Let us work through a set of 14 crystals with the wurtzite structure. Their volume per atom and lattice parameter c were calculated with UPET 0.3.1 at the PET-OMat-S level and are listed below.

| crystal | volume per atom (Å³) | c (Å) |
|---|---|---|
| LiF | 10.3 | 4.8974 |
| AlN | 10.6 | 5.0119 |
| CuO | 11.5 | 5.3404 |
| GeC | 12.2 | 5.3435 |
| CdO | 17.1 | 5.8102 |
| TaN | 13.2 | 6.0617 |
| NbN | 13.4 | 6.0837 |
| MoN | 11.8 | 6.2408 |
| MnSe | 26.1 | 6.8487 |
| MgSe | 27.0 | 6.8535 |
| CuI | 27.8 | 7.0250 |
| InBi | 40.3 | 7.9186 |
| CdSb | 33.7 | 8.5666 |
| WAs | 17.7 | 8.8802 |

Now compare lattice parameter c with volume per atom. On the whole, the crystals with a larger lattice parameter c are also the ones whose volume per atom is larger. A departure from this is found for MoN and CdO. Although the lattice parameter c of MoN is larger (6.2408 Å versus 5.8102 Å), its volume per atom is smaller (11.8 Å³ versus 17.1 Å³). Reading down the lattice parameter c column, WAs has the largest value at 8.8802 Å, and LiF has the smallest at 4.8974 Å.